## Table of electronic permittivity, static permittivity and formation energy: crystals that contain lithium

For 8 crystals that contain lithium, VASP 6.6.1 calculations at the PBEsol level give the electronic permittivity, static permittivity and formation energy shown below.

| crystal | electronic relative permittivity | static relative permittivity | formation energy (eV/atom) |
|---|---|---|---|
| LiBC (P6_3/mmc) | 12.09 | 17.2 | -0.3990 |
| Li4HN (I4_1/a) | 5.35 | 11.8 | -0.4379 |
| LiH2N (I-4) | 2.84 | 6.5 | -0.5770 |
| K2Li2HfTiN4 (I-42m) | 5.39 | 11.6 | -0.9540 |
| LiAlS2 (P3m1) | 4.55 | 8.2 | -1.1386 |
| Cs2LiInCl6 (Fm-3m) | 3.22 | 12.0 | -1.7172 |
| Li3AsO4 (Pmn2_1) | 2.85 | 5.7 | -1.9871 |
| LiYF4 (I4_1/a) | 2.37 | 8.1 | -3.7984 |

A higher formation energy tends to go with a higher electronic permittivity. LiH2N and LiAlS2 break the pattern. The formation energy of LiH2N is higher (-0.5770 eV/atom against -1.1386 eV/atom), but its electronic permittivity is lower (2.84 against 4.55).